## Electron affinity, minimum direct gap and ionisation energy in films that contain aluminium

Using PBEsol+D3 as implemented in GPAW, the electron affinity, minimum direct gap and ionisation energy were computed for 6 films that contain aluminium. The table summarizes these values. All structures had first been relaxed using PBEsol, and these calculations start from the relaxed geometries.

<table>
<tr><th>crystal</th><th>crystal structure</th><th>film</th><th>electron affinity (eV)</th><th>minimum direct gap (eV)</th><th>ionisation energy (eV)</th></tr>
<tr><td>AlGa2In3As3P3(010)</td><td>Cm</td><td>6.1 Å</td><td>4.78</td><td>0.47</td><td>5.21</td></tr>
<tr><td>AlGaS3(100)</td><td>C2/m</td><td>22.7 Å</td><td>5.40</td><td>0.71</td><td>6.10</td></tr>
<tr><td>AlInO3(10-10)</td><td>P6_3/mmc</td><td>11.3 Å</td><td>4.41</td><td>1.41</td><td>5.71</td></tr>
<tr><td>AlGaAsP(010)</td><td>Pmc2_1</td><td>20.4 Å</td><td>4.22</td><td>1.18</td><td>5.17</td></tr>
<tr><td>AlGaInAs3(100)</td><td>Imm2</td><td>4.1 Å</td><td>3.76</td><td>1.44</td><td>5.20</td></tr>
<tr><td>AlAs(10-10)</td><td>–</td><td>14 Å, As at the surface</td><td>3.96</td><td>1.56</td><td>5.36</td></tr>
</table>

The electron affinity ranges from 3.76 eV for AlGaInAs3(100) to 5.40 eV for AlGaS3(100). In general, the minimum direct gap is smaller where the electron affinity is larger, with some exceptions. Not every pair follows this rule. With 5.40 eV against 4.78 eV, AlGaS3(100) has a larger electron affinity than AlGa2In3As3P3(010), but its minimum direct gap is larger: 0.71 eV compared with 0.47 eV.